Band gap, electron affinity and ionisation energy of films with (001) faces, calculated

We calculated band gap, electron affinity and ionisation energy for 17 films with (001) faces. The runs used LDA in GPAW. Results are in the table. Geometry relaxation was done with a different method, r2SCAN, before these calculations.

```
crystal       crystal structure    film  band gap (eV)  electron affinity (eV)  ionisation energy (eV)
KHgSe(001)                 C2/m  21.7 Å            0.7                    2.83                    3.56
Pb2TeSe(001)               C2/m   7.3 Å            0.3                    3.95                    4.22
CdSb(001)                  Pbca   8.5 Å            0.7                    4.00                    4.75
GaAs(001)                  Pa-3  10.6 Å            0.6                    4.33                    4.92
NaHS(001)                P2_1/m  11.6 Å            3.0                    2.50                    5.46
MgGeO2(001)                Pnma  15.1 Å            1.5                    3.99                    5.52
HfO2(001)                rutile   8.0 Å            3.1                    2.39                    5.53
AlAs(001)                  Pa-3   7.0 Å            1.7                    4.12                    5.78
AgCl(001)             rock salt   5.5 Å            1.1                    4.92                    6.06
PbF2(001)                  Pnma  15.3 Å            4.2                    2.23                    6.41
SnO2(001)                 Fd-3m   6.7 Å            1.2                    5.32                    6.48
SiGeO4(001)             P-42_1m  16.7 Å            1.0                    5.59                    6.60
Al4GeO8(001)               C2/m  22.8 Å            2.1                    4.74                    6.88
MgC2(001)                I4/mmm  16.9 Å            1.9                    5.09                    6.96
SiO2(001)                rutile   9.4 Å            2.6                    4.39                    6.98
TiO2(001)                  Pbcn   4.9 Å            2.4                    4.85                    7.24
CdCl2(001)                 Pnnm   9.7 Å            2.2                    5.36                    7.55
```

Sorting by ionisation energy roughly sorts by electron affinity too. A higher ionisation energy mostly means a larger electron affinity. The trend fails for PbF2(001) and CdSb(001). Of the two, PbF2(001) has the higher ionisation energy, at 6.41 eV against 4.75 eV. Yet its electron affinity of 2.23 eV is smaller than the 4.00 eV of CdSb(001).

Compare also SiO2(001) with SnO2(001). The ionisation energy is higher for SiO2(001) (6.98 eV) than for SnO2(001) (6.48 eV). The electron affinity does not follow. It is smaller for SiO2(001) (4.39 eV) than for SnO2(001) (5.32 eV). The ionisation energy of MgGeO2(001) is 5.52 eV, close to the 5.53 eV of HfO2(001). The electron affinity is not close: 3.99 eV for MgGeO2(001), 2.39 eV for HfO2(001). The electron affinity ranges from 2.23 eV for PbF2(001) to 5.59 eV for SiGeO4(001).